## Computed shear modulus and maximum zone-centre phonon frequency without LO shift of crystals of space group P-6m2 that contain nitrogen

I calculated shear modulus and maximum zone-centre phonon frequency without LO shift for 7 crystals of space group P-6m2 that contain nitrogen with MACE-MPA-0, using MACE. The results are collected in the table below.

| crystal | shear modulus (GPa) | max. phonon at Γ, no LO shift (cm⁻¹) |
|---|---|---|
| Nb5CN4 | 140 | 548.41 |
| TaCrMo2N4 | 158 | 553.17 |
| ScTi4AlN2 | 61 | 507.60 |
| Nb4CrN5 | 105 | 570.38 |
| VCrMo2N4 | 183 | 561.65 |
| W2Mo3N5 | 204 | 592.11 |
| NbCrMo2N4 | 175 | 583.43 |

The highest maximum zone-centre phonon frequency without LO shift in the table belongs to W2Mo3N5 (592.11 cm⁻¹), the lowest to ScTi4AlN2 (507.60 cm⁻¹). On the whole, a higher maximum zone-centre phonon frequency without LO shift goes with a higher shear modulus in this table. Nb4CrN5 and TaCrMo2N4 are an exception. Nb4CrN5 has the higher maximum zone-centre phonon frequency without LO shift (570.38 cm⁻¹ against 553.17 cm⁻¹). Yet its shear modulus is lower, at 105 GPa against 158 GPa.